The following table reports calculated volume per atom, heat capacity at 300 K, elastic constant C44 and transverse speed of sound for 7 crystals that contain sulfur, obtained with r2SCAN in VASP 6.6.1.

<table>
<tr><th>crystal</th><th>structure</th><th>volume per atom (Å³)</th><th>isobaric heat capacity at 300 K (J/(K·mol of atoms))</th><th>C44 (GPa)</th><th>transverse speed of sound (km/s)</th></tr>
<tr><td>MgS</td><td>R3m</td><td>22.578</td><td>22</td><td>19.5</td><td>3.2</td></tr>
<tr><td>Cu2HgSiS4</td><td>I-42m</td><td>19.204</td><td>22</td><td>39.7</td><td>2.4</td></tr>
<tr><td>TiS2</td><td>Fd-3m</td><td>19.670</td><td>23</td><td>41.9</td><td>3.3</td></tr>
<tr><td>ZrS2</td><td>Fd-3m</td><td>23.830</td><td>23</td><td>38.1</td><td>2.9</td></tr>
<tr><td>IrSbS</td><td>P2_13</td><td>18.675</td><td>23</td><td>82.8</td><td>3.1</td></tr>
<tr><td>HgS</td><td>P3_221</td><td>25.409</td><td>24</td><td>15.1</td><td>1.2</td></tr>
<tr><td>SrS</td><td>rock salt</td><td>27.653</td><td>24</td><td>27.5</td><td>3.1</td></tr>
</table>

For the majority of entries, a crystal whose volume per atom is larger than that of another has a lower elastic constant C44. Comparing TiS2 and Cu2HgSiS4 shows a deviation from this behaviour, since TiS2 combines a larger volume per atom (19.670 Å³ against 19.204 Å³) with an elastic constant C44 that is higher (41.9 GPa against 39.7 GPa). Of all entries, the elastic constant C44 is highest for IrSbS, at 82.8 GPa, and lowest for HgS, at 15.1 GPa.